Calculated electron affinity and minimum direct gap for films that contain oxygen

We consider 8 films that contain oxygen. Their electron affinity and minimum direct gap were calculated with SIESTA at the PBEsol level and are listed below. The calculations use structures that had previously been relaxed with LDA.

```
crystal        crystal structure    film  electron affinity (eV)  minimum direct gap (eV)
Au4S3O3(100)                  C2  17.1 Å                     5.6                    0.275
TiO2(110)               P4_2/mnm  12.9 Å                     5.2                    2.043
LiNbO3(11-20)                R3c   7.6 Å                     4.4                    2.622
TaNbO5(100)               Pmn2_1   5.7 Å                     3.8                    2.445
Al2O3(001)                  C2/m  16.3 Å                     3.7                    2.968
ZrSiO4(110)             I4_1/amd   4.6 Å                     3.7                    4.083
MgSiO3(001)                 Pnma   4.8 Å                     2.4                    3.701
LaTaO4(001)               P2_1/c   7.6 Å                     1.6                    4.043
```

- The electron affinity and the minimum direct gap tend to move in opposite directions: where the electron affinity is larger, the minimum direct gap is usually smaller.
- ZrSiO4(110) and MgSiO3(001) form an exception: with electron affinity values of 3.7 eV and 2.4 eV, the minimum direct gap of ZrSiO4(110) (4.083 eV) is larger than that of MgSiO3(001) (3.701 eV).
- Of the crystals listed, ZrSiO4(110) has the largest minimum direct gap, 4.083 eV, and Au4S3O3(100) the smallest, 0.275 eV.